### Crystals that contain zirconium compared by volume per atom and formation energy

Calculations with PBEsol, run in the unnamed code, supplied the volume per atom and formation energy of the 9 crystals that contain zirconium collected in the table below. The mean atomic mass listed in the table is not a result of the calculations. It follows directly from the chemical formula.

```
crystal     structure  volume per atom (Å³)  mean atomic mass (u)  formation energy (eV/atom)
Zr3HfSi2C2         Pm                  14.2                  66.5                       -0.52
Zr3AlMo2N6       P3m1                  10.7                  48.0                       -1.08
ZrNbO4         P4/mmm                  10.5                  41.4                       -2.93
Zr2SO3         Pmn2_1                  11.8                  43.8                       -2.85
BaZrS3       P6_3/mmc                  24.3                  64.9                       -1.84
ScZrAg3Hg3         Pm                  19.2                 132.7                       -0.23
ZrHfPd6        P4/mmm                  15.6                 113.5                       -0.86
ZrTiN2            R3m                  13.3                  41.8                       -1.50
ZrHf2NbSi4       Pmm2                  16.9                  81.7                       -0.52
```

At one end of the range stands ScZrAg3Hg3, whose formation energy of -0.23 eV/atom is the highest here. At the other end is ZrNbO4, with -2.93 eV/atom. There is a general trend linking the two properties. Crystals whose mean atomic mass is higher mostly have a formation energy that is higher too.

Not every crystal follows suit. Although ZrHfPd6 exceeds Zr3HfSi2C2 in mean atomic mass, with 113.5 u against 66.5 u, its formation energy of -0.86 eV/atom is lower than that of Zr3HfSi2C2, which is -0.52 eV/atom. Close as ZrNbO4 and ZrTiN2 are in mean atomic mass (41.4 u and 41.8 u), they stand well apart in formation energy: -2.93 eV/atom for ZrNbO4, -1.50 eV/atom for ZrTiN2. Among the 3 entries that contain hafnium, the mean formation energy is -0.63 eV/atom, while for the others it is -1.74 eV/atom.